For 12 point defects in crystals that contain oxygen I calculated the substitution energy, gap between filled and empty levels, maximum atomic spin moment and distance to the site's neighbours with PBEsol, using the unnamed code, and collected the results in the table below.

| crystal | crystal structure | defect | substitution energy (eV) | gap between filled and empty levels (eV) | max. spin moment of an atom (μB) | mean distance to neighbours (Å) |
|---|---|---|---|---|---|---|
| Cs4AgAu3O4 | Fmm2 | Co-doped, cell of 36 atoms | 0.3 | 0.34 | 1.596 | 1.759 |
| Ta3VO10 | Amm2 | Hf-doped, cell of 42 atoms | 0.6 | 0.34 | 0.196 | 2.007 |
| InBiO3 | R3c | Ge-doped, cell of 40 atoms | 1.0 | 0.48 | 0.189 | 2.241 |
| Sr2Ti3O8 | C2/m | Ta-doped, cell of 26 atoms | 1.1 | 0.00 | 0.181 | 2.003 |
| SnSeO4 | Pnma | Fe-doped, cell of 24 atoms | 1.9 | 0.37 | 3.142 | 1.940 |
| ScV2AgO7 | C2 | Mo-doped, cell of 33 atoms | 2.3 | 0.00 | 0.274 | 1.817 |
| CaV2O5 | Pmmn | S-doped, cell of 32 atoms | 3.1 | 0.03 | 0.928 | 2.097 |
| Ac2BrClO2 | P4mm | Se-doped, cell of 24 atoms | 3.1 | 0.03 | 0.554 | 3.612 |
| LiNbO3 | R3c | La-doped, cell of 40 atoms | 4.4 | 0.00 | 0.467 | 2.318 |
| GeO2 | Pbcn | Cu-doped, cell of 24 atoms | 5.4 | 0.00 | 0.491 | 1.935 |
| CaAl2O4 | P2_1/m | Pb-doped, cell of 28 atoms | 7.8 | 0.00 | 0.189 | 2.253 |
| Ta2O5 | C2/c | In-doped, cell of 28 atoms | 9.0 | 0.00 | 0.596 | 2.140 |

In this set, In-doped Ta2O5 has the highest substitution energy, 9.0 eV, and Co-doped Cs4AgAu3O4 the lowest, 0.3 eV. On the whole, substitution energy and gap between filled and empty levels move in opposite directions here. Where the substitution energy is higher, the gap between filled and empty levels is usually smaller. Compare S-doped CaV2O5 with Ta-doped Sr2Ti3O8. Although S-doped CaV2O5 has the higher substitution energy, 3.1 eV against 1.1 eV, its gap between filled and empty levels of 0.03 eV is larger than that of Ta-doped Sr2Ti3O8, 0.00 eV. All defects here are neutral. Their energies refer to atoms exchanged with the pure elements.